So far, 7 crystals that contain gold have been calculated with WC in FLEUR MaX-R8.1, and their Fermi velocity and density of states near the Fermi level are listed in the table. Before these calculations, all structures were relaxed with PBEsol. The column of mean atomic masses follows from each formula and needs no calculation.

```
crystal,structure,mean Fermi velocity (×10⁵ m/s),DOS within 0.2 eV of the Fermi level (states/eV per atom),mean atomic mass (u)
Li2TlAu,F-43m,10.4,0.30,103.8
MnAu2,I4/mmm,8.0,0.31,149.6
NaAu2Sb,Heusler,7.7,0.32,134.7
AuPdSnSb,P3m1,8.7,0.39,136.0
Ag2AuSn,P-6m2,9.6,0.42,132.9
LaAu,Cmcm,4.4,0.73,167.9
Ni2AgAu,Pmm2,2.4,1.16,105.6
```

Among these crystals, Li2TlAu has the highest Fermi velocity (10.4 ×10⁵ m/s) and Ni2AgAu the lowest (2.4 ×10⁵ m/s). Crystals with a higher density of states near the Fermi level mostly have a lower Fermi velocity, though not in every case. Against this trend, Ag2AuSn has a higher density of states near the Fermi level than MnAu2 (0.42 states/eV per atom and 0.31 states/eV per atom), but its Fermi velocity of 9.6 ×10⁵ m/s is higher than the 8.0 ×10⁵ m/s of MnAu2.